Below you'll find ionisation energy and mean nearest-neighbour distance for 10 films that contain phosphorus. These are calculated values. I used GPAW with PBEsol.

| crystal | crystal structure | film | ionisation energy (eV) | mean nearest-neighbour distance (Å) |
|---|---|---|---|---|
| Al4AsP3(010) | Cm | 3.9 Å | 5.95 | 2.31 |
| Al3As2P(11-20) | P3m1 | 9.9 Å | 5.46 | 2.39 |
| AlInAsP(11-20) | P3m1 | 6.1 Å | 5.38 | 2.43 |
| In4AsP3(010) | Cm | 8.4 Å | 5.32 | 2.52 |
| AlIn3As2P2(010) | Cm | 6.2 Å | 5.19 | 2.48 |
| MgGeAsP(11-20) | R3m | 8.0 Å | 4.84 | 2.39 |
| BiP(11-20) | R3m | 12.2 Å | 4.49 | 2.68 |
| AlIn4As3P2(100) | C2 | 14.0 Å | 4.44 | 2.51 |
| Na3AlP2(001) | Ibam | 6.7 Å | 4.02 | 2.58 |
| K2Sn2AsP(10-10) | – | 7 Å, P at the surface | 3.11 | 2.80 |

Of all these crystals, Al4AsP3(010) has the highest ionisation energy and K2Sn2AsP(10-10) the lowest. The values are 5.95 eV and 3.11 eV. There is a rough inverse trend. A larger mean nearest-neighbour distance mostly comes with a lower ionisation energy. Compare In4AsP3(010) with MgGeAsP(11-20). In4AsP3(010) has a larger mean nearest-neighbour distance (2.52 Å against 2.39 Å). Its ionisation energy, though, is higher: 5.32 eV against 4.84 eV.